Minimum direct gap, electron affinity, surface energy and ionisation energy in a set of films that contain aluminium

The table lists the minimum direct gap, electron affinity, surface energy and ionisation energy of 9 films that contain aluminium. All values were calculated with PBEsol in VASP.

\begin{tabular}{lrrrrrr}
\hline
crystal & crystal structure & film & minimum direct gap (eV) & electron affinity (eV) & surface energy (J/m²) & ionisation energy (eV) \\
\hline
AlGaAsN(11-20) & P3m1 & 10.6 Å & 0.339 & 4.18 & -0.11 & 4.5 \\
ScZnAlO4(11-20) & R3m & 8.1 Å & 2.497 & 2.47 & 0.53 & 5.0 \\
Al2SbAs(11-20) & R3m & 12.6 Å & 1.151 & 4.35 & 0.63 & 5.0 \\
Al4GaSbAs4(11-20) & R3m & 8.2 Å & 1.177 & 4.29 & 0.70 & 5.1 \\
AlGa4As4P(010) & Cm & 7.9 Å & 1.241 & 4.15 & 0.73 & 5.1 \\
Al2In2PN3(010) & Cm & 8.8 Å & 0.864 & 4.49 & 1.00 & 5.4 \\
Al5As3P2(100) & Imm2 & 7.9 Å & 1.212 & 4.35 & 0.87 & 5.5 \\
LiAlS2(11-20) & P3m1 & 7.5 Å & 2.731 & 3.49 & 0.34 & 6.2 \\
TaAlO4(001) & P2/c & 9.8 Å & 2.957 & 3.84 & 1.64 & 6.8 \\
\hline
\end{tabular}

The table shows a tendency. The minimum direct gap mostly falls as the electron affinity grows. Al5As3P2(100) and AlGaAsN(11-20) go against this tendency. The electron affinity of Al5As3P2(100) is larger, at 4.35 eV against 4.18 eV. Yet its minimum direct gap is larger, at 1.212 eV against 0.339 eV. Likewise, TaAlO4(001) has a larger electron affinity than ScZnAlO4(11-20), with 3.84 eV against 2.47 eV. Despite this, the minimum direct gap of TaAlO4(001) is larger than that of ScZnAlO4(11-20), with 2.957 eV against 2.497 eV. The 5 crystals that contain arsenic have a mean minimum direct gap of 1.024 eV. The remaining crystals have a mean of 2.262 eV. No crystal in the table has a minimum direct gap above that of TaAlO4(001), which is 2.957 eV. None has a minimum direct gap below that of AlGaAsN(11-20), which is 0.339 eV.